# Table of distance to the site's neighbours and change in volume per atom for point defects in crystals that contain silicon

Each row gives the distance to the site's neighbours and change in volume per atom of one of 11 point defects in crystals that contain silicon, as calculated with PBE in VASP.

```
crystal     crystal structure                      defect  mean distance to neighbours (Å)  change in volume (%)
Si2GeSnC2                P3m1                       25% N                           1.7435                   7.2
MgZnSiO4                 Imma  Ga-doped, cell of 28 atoms                           1.8832                   2.6
MoSiC2                 P6_3mc                     6.25% N                           1.9446                  -0.9
Si4SnC5                  P3m1                       20% B                           2.0352                   4.2
NbNiSi           half-Heusler  Ti-doped, cell of 24 atoms                           2.3606                  -0.7
CoNi2RuSi8               Cmmm  Cu-doped, cell of 24 atoms                           2.4194                   1.3
Co4Si3Ge                   R3  As-doped, cell of 32 atoms                           2.5901                   0.1
PdPt3Si3Ge                 Pm                    8.33% Al                           2.6479                   0.2
SiGe3                     R3m  Sb-doped, cell of 28 atoms                           2.6767                   2.8
Ca3SiO                   Imma                    16.7% In                           2.6856                   0.8
SiGe2Sn                    Pm  Sb-doped, cell of 24 atoms                           2.7617                   2.7
```

Sorting by change in volume per atom gives no recognisable order in distance to the site's neighbours. Change in volume per atom ranges from -0.9 % for MoSiC2 with 6.25% N to 7.2 % for Si2GeSnC2 with 25% N.